### Shear modulus, basal-plane product of resistivity and mean free path and basal-plane Drude plasma energy in a set of elemental crystals

The table below lists the shear modulus, basal-plane product of resistivity and mean free path and basal-plane Drude plasma energy of 9 elemental crystals, all of which were calculated with PBEsol in GPAW.

\begin{tabular}{lrrrr}
\hline
crystal & structure & shear modulus (GPa) & basal-plane product of resistivity and mean free path (×10⁻¹⁶ Ω m²) & basal-plane Drude plasma energy (eV) \\
\hline
Ir & hcp & 159.7 & 4.92 & 8.67 \\
Tl & hcp & 5.8 & 12.01 & 7.42 \\
Ru & hcp & 215.6 & 5.10 & 8.57 \\
Y & P6\_3/mmc & 26.2 & 13.93 & 3.42 \\
Si & I4\_1/amd & 50.5 & 6.10 & 10.62 \\
Na & hcp & 3.0 & 13.93 & 6.04 \\
Ti & hcp & 45.6 & 12.35 & 3.91 \\
Os & hcp & 282.9 & 6.36 & 8.12 \\
Cd & hcp & 22.1 & 12.48 & 7.67 \\
\hline
\end{tabular}

Crystals with a larger basal-plane product of resistivity and mean free path tend to have a lower shear modulus, although this is a general tendency and not a strict rule. An example that breaks the trend is Y, whose basal-plane product of resistivity and mean free path of 13.93 ×10⁻¹⁶ Ω m² is larger than the 12.01 ×10⁻¹⁶ Ω m² of Tl, but whose shear modulus of 26.2 GPa is higher than the 5.8 GPa of Tl. At 282.9 GPa, the shear modulus of Os is the highest in the table, whereas Na has the lowest shear modulus, with 3.0 GPa.